Maximum gap near the Fermi level and maximum atomic spin moment for point defects in crystals that contain oxygen

We calculated the maximum gap near the Fermi level and maximum atomic spin moment of 9 point defects in crystals that contain oxygen. The method was r2SCAN, and the program was VASP. The results are in the table. Before these calculations, the structures were relaxed with PBE.

```
crystal    crystal structure                                      defect  max. gap near the Fermi level (eV)  max. spin moment of an atom (μB)
Y2TaNbO8                  C2                  Ba-doped, cell of 24 atoms                                4.11                              0.15
Si3GeO8                   P1                  Ga-doped, cell of 24 atoms                                5.01                              0.24
Ba3ZrSnO7               I4mm  Ba vacancy (site 1 of 3), cell of 23 atoms                                3.08                              0.27
Li8S3O                 Pm-3m                  As-doped, cell of 48 atoms                                2.61                              0.32
Ba2ScTaO6               Amm2                                     8.33% P                                0.87                              0.36
Au2O3                   Fdd2                                     16.7% N                                1.31                              0.65
TiSiO4                  Pnc2                Ti vacancy, cell of 23 atoms                                1.47                              0.67
GeO2                  P3_121                Ge vacancy, cell of 26 atoms                                1.07                              0.85
LiNbMnO4              P4_322                Li vacancy, cell of 27 atoms                                1.76                              4.36
```

The Li vacancy in LiNbMnO4 had the largest maximum atomic spin moment in the table, 4.36 μB. Ba-doped Y2TaNbO8 had the smallest, 0.15 μB. We saw a tendency in the table. Where the maximum gap near the Fermi level was larger, the maximum atomic spin moment was mostly smaller. An exception appeared with the Li vacancy in LiNbMnO4. Its maximum gap near the Fermi level of 1.76 eV exceeded the 0.87 eV of Ba2ScTaO6 with 8.33% P. Its maximum atomic spin moment of 4.36 μB was nonetheless larger than that of Ba2ScTaO6 with 8.33% P, which was 0.36 μB.